Work function and density of states near the Fermi level of films with (11-20) faces

For 11 films with (11-20) faces, we calculated the work function and density of states near the Fermi level with WC, using GPAW. The results are collected in the following table. All calculations start from structures relaxed beforehand with PBEsol.

| crystal | crystal structure | film | work function (eV) | DOS within 0.2 eV of the Fermi level (states/eV per atom) |
|---|---|---|---|---|
| MoP(11-20) | WC type | 6.4 Å | 4.6 | 0.755 |
| PdPtTe2(11-20) | P-3m1 | 10.5 Å | 4.7 | 0.587 |
| TaP(11-20) | WC type | 11.5 Å | 4.3 | 0.423 |
| CuIr(11-20) | WC type | 6.6 Å | 4.8 | 1.251 |
| Ta10Al2B3P5(11-20) | – | 8 Å, Al at the surface | 4.7 | 0.621 |
| LaHg2(11-20) | – | 8 Å, Hg at the surface | 3.9 | 0.984 |
| TiRh(11-20) | WC type | 5.7 Å | 4.0 | 1.048 |
| Al3Ga3Cu3Ir(11-20) | – | 8 Å, Ga at the surface | 4.7 | 0.273 |
| Si3C(11-20) | R3m | 9.9 Å | 4.7 | 0.299 |
| Al6Cu3Ir(11-20) | – | 8 Å, Al at the surface | 4.7 | 0.279 |
| Ta10Ga2B3P5(11-20) | – | 8 Å, Ga at the surface | 4.8 | 0.627 |

Knowing the work function of a crystal here does not tell you much about its density of states near the Fermi level. The mean density of states near the Fermi level is 0.391 states/eV per atom for the 3 crystals that contain aluminium and 0.747 states/eV per atom for all others.